# How films with (001) faces compare in electron affinity, minimum direct gap and ionisation energy

None of the numbers below were measured. The electron affinity, minimum direct gap and ionisation energy of these 18 films with (001) faces were calculated with WC in SIESTA. The structures themselves were not relaxed in these calculations. That step had been done earlier with PBEsol.

<table>
<tr><th>crystal</th><th>crystal structure</th><th>film</th><th>electron affinity (eV)</th><th>minimum direct gap (eV)</th><th>ionisation energy (eV)</th></tr>
<tr><td>ZrHfO4(001)</td><td>P2_1</td><td>5.2 Å</td><td>0.96</td><td>3.56</td><td>4.4</td></tr>
<tr><td>Sr2TiO4(001)</td><td>I4/mmm</td><td>12.5 Å</td><td>1.61</td><td>2.08</td><td>3.6</td></tr>
<tr><td>CsSrBr3(001)</td><td>Pnma</td><td>16.2 Å</td><td>1.78</td><td>4.41</td><td>6.2</td></tr>
<tr><td>SrWO4(001)</td><td>I4_1/a</td><td>8.9 Å</td><td>2.57</td><td>4.37</td><td>6.9</td></tr>
<tr><td>CaTe(001)</td><td>rock salt</td><td>9.4 Å</td><td>2.64</td><td>1.89</td><td>4.5</td></tr>
<tr><td>Sc2InN3(001)</td><td>Immm</td><td>19.2 Å</td><td>3.01</td><td>0.46</td><td>3.5</td></tr>
<tr><td>PbS(001)</td><td>rock salt</td><td>11.8 Å</td><td>3.18</td><td>1.21</td><td>4.4</td></tr>
<tr><td>SiGe2H(001)</td><td>–</td><td>10 Å, H-capped, H at the surface</td><td>3.57</td><td>0.93</td><td>4.5</td></tr>
<tr><td>HfTiO4(001)</td><td>P2/c</td><td>10.1 Å</td><td>3.69</td><td>2.19</td><td>5.9</td></tr>
<tr><td>TiO2(001)</td><td>Pnma</td><td>9.0 Å</td><td>3.82</td><td>2.79</td><td>6.4</td></tr>
<tr><td>Zr2N2O(001)</td><td>Pnma</td><td>16.8 Å</td><td>3.99</td><td>0.92</td><td>4.8</td></tr>
<tr><td>ZnSiO3(001)</td><td>C2/m</td><td>5.5 Å</td><td>4.39</td><td>2.71</td><td>7.1</td></tr>
<tr><td>SiGe2Br(001)</td><td>–</td><td>10 Å, H-capped, Br at the surface</td><td>4.44</td><td>0.67</td><td>5.1</td></tr>
<tr><td>TiCu4S4(001)</td><td>I-42m</td><td>15.7 Å</td><td>4.81</td><td>1.51</td><td>5.8</td></tr>
<tr><td>SiGe2Cl(001)</td><td>–</td><td>10 Å, H-capped, Cl at the surface</td><td>4.85</td><td>0.72</td><td>5.6</td></tr>
<tr><td>NiP2(001)</td><td>Pa-3</td><td>5.4 Å</td><td>4.87</td><td>0.39</td><td>5.0</td></tr>
<tr><td>Zr3Se2O4(001)</td><td>–</td><td>8 Å, Se at the surface</td><td>5.14</td><td>0.82</td><td>5.9</td></tr>
<tr><td>SiGe2F(001)</td><td>–</td><td>10 Å, H-capped, F at the surface</td><td>6.17</td><td>0.64</td><td>6.8</td></tr>
</table>

The electron affinity generally moves against the minimum direct gap. Crystals with a larger minimum direct gap mostly show a smaller electron affinity, even if not all of them do. Compare TiCu4S4(001) with Sc2InN3(001). TiCu4S4(001) has a larger minimum direct gap, 1.51 eV against 0.46 eV, and still its electron affinity, at 4.81 eV, is larger than that of Sc2InN3(001), at 3.01 eV.